The table covers 9 films that contain zirconium. Its columns give the electron affinity and band gap, computed with PBEsol in GPAW 26.7.0.

```
crystal           crystal structure                     film  electron affinity (eV)  band gap (eV)
Ca2ZrGeB2P2(100)                  –   8 Å, Zr at the surface                    3.02            0.3
Ba2ZrS4(100)                 I4/mmm                    7.4 Å                    3.44            0.9
ZrSnS4(110)                    Imma                    7.7 Å                    5.31            0.9
ZrO2(110)                  I4_1/amd                    8.5 Å                    2.78            3.6
ZrTiO4(100)                    C2/m                    6.1 Å                    4.02            3.7
ZrSiO4(100)                   I-4m2                    3.7 Å                    3.60            3.8
ZrHgS3(11-20)                  R-3c                   13.2 Å                    5.26            0.9
Zr5Se2O8(101)                     –  15 Å, Se at the surface                    4.71            1.2
ZrHfSe4(100)                  I-4m2                    5.3 Å                    5.07            0.8
```

Of all the crystals here, ZrSnS4(110) has the largest electron affinity: 5.31 eV. At the other end sits ZrO2(110), with 2.78 eV. Knowing the electron affinity of a crystal here does not help to guess its band gap.